We report here the static permittivity, effective electron mass and refractive index of 7 crystals of three elements, each calculated with PBEsol in VASP 6.6.1.

| crystal | static relative permittivity | electron mass (mₑ) | long-wavelength refractive index |
|---|---|---|---|
| HfTiO4 (P2_1) | 25.7 | 1.9 | 2.5 |
| GaInO3 (R-3) | 14.1 | 0.2 | 2.2 |
| CsInO2 (P6_3/mmc) | 12.9 | 0.3 | 2.2 |
| SnSiO4 (P2_12_12) | 15.0 | 0.3 | 2.0 |
| Na4SeS (Pmmn) | 7.0 | 0.3 | 1.9 |
| AlCuCl4 (P-42c) | 4.6 | 0.4 | 1.8 |
| K2PdF6 (Fm-3m) | 6.4 | 2.0 | 1.5 |

HfTiO4 shows the highest refractive index in the set, 2.5, and K2PdF6 the lowest, 1.5. With few exceptions, the refractive index is higher where the static permittivity is higher. One departure from this trend involves SnSiO4 and CsInO2: although the static permittivity of SnSiO4 is higher (15.0 versus 12.9), its refractive index, 2.0, is lower than that of CsInO2, 2.2. Of the crystals in the table, 4 contain oxygen. Their mean refractive index is 2.2, whereas that of the others is 1.7.